This entry lists 21 crystals that contain manganese together with their band gap on the k-point mesh and formation energy, which I obtained from PBE+U calculations in VASP 6.6.1. A gap below 0.1 eV counts as zero.

<table>
<tr><th>crystal</th><th>structure</th><th>gap on the k-point mesh (eV)</th><th>formation energy (eV/atom)</th></tr>
<tr><td>Gd2Mn9Cr3As7</td><td>P-6</td><td>0.0</td><td>-0.318</td></tr>
<tr><td>Mn3ZnNi4O12</td><td>Im-3</td><td>0.0</td><td>-1.283</td></tr>
<tr><td>Rb6Mn2O5</td><td>C2/m</td><td>0.6</td><td>-1.474</td></tr>
<tr><td>Mn4PtO5</td><td>P2/m</td><td>0.0</td><td>-1.525</td></tr>
<tr><td>Mn2In3CoO9</td><td>Cmc2_1</td><td>1.0</td><td>-1.860</td></tr>
<tr><td>MnCu2F4</td><td>P4_122</td><td>0.5</td><td>-1.887</td></tr>
<tr><td>MnCr7O12</td><td>R-3</td><td>0.0</td><td>-2.108</td></tr>
<tr><td>Li8MnO6</td><td>R-3</td><td>2.0</td><td>-2.108</td></tr>
<tr><td>Li5Mn5Sn2O12</td><td>C2</td><td>0.6</td><td>-2.114</td></tr>
<tr><td>Ba2Mn2CuO5</td><td>Cmmm</td><td>0.0</td><td>-2.119</td></tr>
<tr><td>Sr2MnIn3O8</td><td>P2_1</td><td>1.1</td><td>-2.255</td></tr>
<tr><td>MnTlPO4</td><td>P2_1/c</td><td>3.2</td><td>-2.301</td></tr>
<tr><td>Ho2Mn3Sb3O14</td><td>C2/m</td><td>1.0</td><td>-2.457</td></tr>
<tr><td>Na2MnTl3F9</td><td>Pmc2_1</td><td>1.3</td><td>-2.495</td></tr>
<tr><td>Ba3Mn2O6</td><td>R-3c</td><td>1.6</td><td>-2.609</td></tr>
<tr><td>Sm2MnCoO6</td><td>P2_1/c</td><td>1.3</td><td>-2.834</td></tr>
<tr><td>Lu2MnCoO6</td><td>P2_1/c</td><td>1.5</td><td>-2.908</td></tr>
<tr><td>K2MnFeF7</td><td>Imma</td><td>2.1</td><td>-2.964</td></tr>
<tr><td>MnAlTl2F7</td><td>Imma</td><td>3.2</td><td>-2.989</td></tr>
<tr><td>NaMnBe3F9</td><td>P-6c2</td><td>5.0</td><td>-3.372</td></tr>
<tr><td>LiLaMn2F8</td><td>I422</td><td>4.4</td><td>-3.436</td></tr>
</table>

Crystals with a higher formation energy mostly have a smaller band gap on the k-point mesh, though not without exceptions. Compare Li8MnO6 with Ho2Mn3Sb3O14: the first has the higher formation energy (-2.108 eV/atom against -2.457 eV/atom) and still the larger band gap on the k-point mesh (2.0 eV against 1.0 eV). I get a mean band gap on the k-point mesh of 2.8 eV for the 6 crystals that contain fluorine and 0.9 eV for the remaining ones.

These results say nothing about whether each crystal can actually be made, and some exist only on paper.